**Table of minimum direct gap, electron affinity and ionisation energy for films with (001) faces**

Using PBE as implemented in GPAW 26.7.0 with local orbitals, the minimum direct gap, electron affinity and ionisation energy were computed for 13 films with (001) faces. The table summarizes these values. The crystal structures were relaxed beforehand with a different method, PBEsol.

| crystal | crystal structure | film | minimum direct gap (eV) | electron affinity (eV) | ionisation energy (eV) |
|---|---|---|---|---|---|
| ZnO(001) | rock salt | 6.4 Å | 2.258 | 4.34 | 5.1 |
| Si5S2O8(001) | – | 9 Å, S at the surface | 3.205 | 3.58 | 6.7 |
| Si5Se2O8(001) | – | 9 Å, Se at the surface | 2.652 | 3.53 | 6.1 |
| Ta2VN5(001) | – | 10 Å, V at the surface | 0.959 | 4.60 | 5.5 |
| Ta2NbN5(001) | – | 10 Å, Nb at the surface | 1.269 | 3.57 | 4.7 |
| Ta3N5(001) | – | 10 Å, Ta at the surface | 1.277 | 3.67 | 4.7 |
| Ta2SbN5(001) | – | 10 Å, Sb at the surface | 0.646 | 4.37 | 4.9 |
| Ge(001) | diamond | 12.8 Å, H-capped | 1.001 | 3.47 | 4.5 |
| PbSe(001) | rock salt | 15.3 Å | 0.674 | 3.56 | 4.2 |
| SiO2(001) | – | 9 Å, O at the surface | 4.054 | 3.79 | 7.8 |
| TeO2(001) | P4_32_12 | 11.2 Å | 3.034 | 2.56 | 5.6 |
| TiO2(001) | I4_1/amd | 11.9 Å | 1.702 | 4.86 | 6.2 |
| CaTiO3(001) | Pnma | 8.0 Å | 2.229 | 3.90 | 6.1 |

A larger minimum direct gap usually goes together with a higher ionisation energy in this table. A case that does not fit is that of Ta3N5(001) and Ta2VN5(001). The minimum direct gap is 1.277 eV for Ta3N5(001) and 0.959 eV for Ta2VN5(001), and the ionisation energy is 4.7 eV and 5.5 eV, so the crystal with the larger minimum direct gap here has the lower ionisation energy. The mean minimum direct gap is 3.304 eV among the 3 crystals that contain silicon and 1.505 eV among those that do not.